Films that contain palladium compared by mean nearest-neighbour distance and work function

The table below lists the mean nearest-neighbour distance and work function of 10 films that contain palladium, calculated with PBE in the unnamed code.

| crystal | crystal structure | film | mean nearest-neighbour distance (Å) | work function (eV) |
|---|---|---|---|---|
| Co3PdIr3Si3Ge2(100) | – | 14 Å, Pd at the surface | 2.37 | 4.730 |
| Ga3Pd7(010) | C2/m | 8.2 Å | 2.54 | 4.630 |
| MnZnPd4(010) | P2_1/m | 4.1 Å | 2.58 | 4.695 |
| MgZnPd2(101) | – | 9 Å, Mg at the surface | 2.63 | 4.108 |
| LiAuPd(001) | – | 12 Å, Li at the surface | 2.66 | 2.713 |
| Al2InPd6Sb3(100) | – | 8 Å, Al at the surface | 2.66 | 4.588 |
| InPd2Sb(100) | – | 8 Å, In at the surface | 2.71 | 4.407 |
| HfPdBi(110) | I4mm | 14.3 Å | 2.84 | 3.945 |
| LaPd3(111) | Cu3Au type | 4.9 Å | 2.85 | 3.384 |
| BaPd2BiSb(010) | Pmm2 | 17.1 Å | 2.87 | 3.731 |

Sorting the table by work function shows the mean nearest-neighbour distance changing in the opposite direction in most cases, if not in all. Not every pair follows it, however. For HfPdBi(110) the work function is 3.945 eV and for LiAuPd(001) it is 2.713 eV, so HfPdBi(110) has the larger work function, but its mean nearest-neighbour distance of 2.84 Å is larger than the 2.66 Å found for LiAuPd(001).